A table of 11 crystals of space group Fm-3m is given below, with the density and mean nearest-neighbour distance of each. These quantities were computed with PBE+D3, and CP2K was used for the calculations.

```
crystal     density (g/cm³)  mean nearest-neighbour distance (Å)
Li3Zn                  2.25                                2.743
Cs2InCuBr6             4.73                                2.922
Ba2SbPO6               6.35                                2.057
K2NaAlF6               2.87                                2.098
Rb2SnI6                4.26                                3.205
Rb2SnBr6               4.00                                2.929
Cs2InAgBr6             4.63                                2.986
Cs2AgSbBr6             4.46                                3.063
LaB12                  4.06                                1.845
Cs2InAuBr6             5.09                                3.011
Li3Ga                  2.44                                2.715
```

- If the mean nearest-neighbour distance and the density of the crystals are compared, no clear pattern is found.
- A single element is replaced by the next one down its group in the series Cs2InCuBr6 4.73 g/cm³, Cs2InAgBr6 4.63 g/cm³, Cs2InAuBr6 5.09 g/cm³. Here the density does not change in one direction throughout.
- Ba2SbPO6 and K2NaAlF6 have nearly the same mean nearest-neighbour distance, 2.057 Å and 2.098 Å, but clearly different values of density: 6.35 g/cm³ for Ba2SbPO6 and 2.87 g/cm³ for K2NaAlF6.